Calculated band gaps for crystals that contain oxygen

We ran PBEsol calculations in CP2K on 10 crystals that contain oxygen, and the table shows the resulting band gaps. These calculations start from structures that had already been relaxed with r2SCAN. Unlike the other columns, the mean atomic mass comes straight from the formula rather than from the calculations.

```
crystal    structure  mean atomic mass (u)  band gap (eV)
Ba2ZrRuO6     P4/mmm                    56            0.0
Zr2Hf3O10     I4/mmm                    59            3.5
CaAg2O2     I4_1/amd                    58            1.2
Cs2O            Pnnm                    94            0.9
LiAlPb2O6      P-31m                    54            0.0
TaWO4           Cmmm                    71            0.0
TiSi3O8         P2/m                    22            1.1
Ba2LiReO6      Fm-3m                    56            1.9
Sr2RuSnO6       I4/m                    49            0.0
TaNbO5        P2_1/m                    51            2.1
```

No clear trend links the band gap to the mean atomic mass in the data shown here.